## Crystals that contain vanadium: mean nearest-neighbour distance and density

Listed here are 17 crystals that contain vanadium together with their mean nearest-neighbour distance and density. The values were computed with MACE-MPA-0 in MACE. Unlike the other columns, the mean atomic mass was not calculated but derived from the formula.

```
crystal	mean atomic mass (u)	mean nearest-neighbour distance (Å)	density (g/cm³)
Zr3VRu3Si2 (P-62m)	76.0	2.61	7.7
VSe (NiAs type)	65.0	2.62	6.0
TaV2MoCN3 (P3m1)	54.1	2.12	9.2
V3Ga2Fe3C2 (P-4m2)	48.4	2.07	7.0
HfTiV2O8 (Immm)	38.0	1.98	5.7
TiVSi3Ge (C2)	42.6	2.53	5.1
VGaO4 (Pmc2_1)	30.8	1.89	4.5
TaVNi6 (Pmm2)	73.0	2.50	10.2
VCrW2N4 (Pmm2)	65.8	2.10	11.7
ZrVSe4 (Pc)	76.3	2.59	5.9
V2Mn3Ga2Co (R3m)	58.1	2.49	7.9
TiTaNbVO8 (Pmm2)	41.7	1.89	3.7
BaSrV2S6 (P-6m2)	51.9	2.56	4.0
TiVO3 (R-3)	29.4	1.95	4.5
TiVO3 (R3c)	29.4	1.94	4.5
V3Fe3Co2 (P-4m2)	54.8	2.46	7.6
TaVO5 (I4mm)	44.6	1.83	4.2
```

Of all entries, VSe has the largest mean nearest-neighbour distance (2.62 Å) and TaVO5 the smallest (1.83 Å). The data show that a higher mean atomic mass is usually found alongside a larger mean nearest-neighbour distance. Compared with VCrW2N4, TiVSi3Ge has a larger mean nearest-neighbour distance, 2.53 Å against 2.10 Å. Its mean atomic mass, however, is lower: 42.6 u against 65.8 u. The tendency is broken by TiVO3 (R-3) and TaVO5 as well. The mean nearest-neighbour distance is larger for TiVO3 (R-3) (1.95 Å) than for TaVO5 (1.83 Å), while the mean atomic mass of TiVO3 (R-3) (29.4 u) is lower than the mean atomic mass of TaVO5 (44.6 u). With a mean nearest-neighbour distance of 2.59 Å, ZrVSe4 is close to BaSrV2S6 (2.56 Å). The mean atomic mass of the two is nonetheless quite different, 76.3 u for ZrVSe4 and 51.9 u for BaSrV2S6.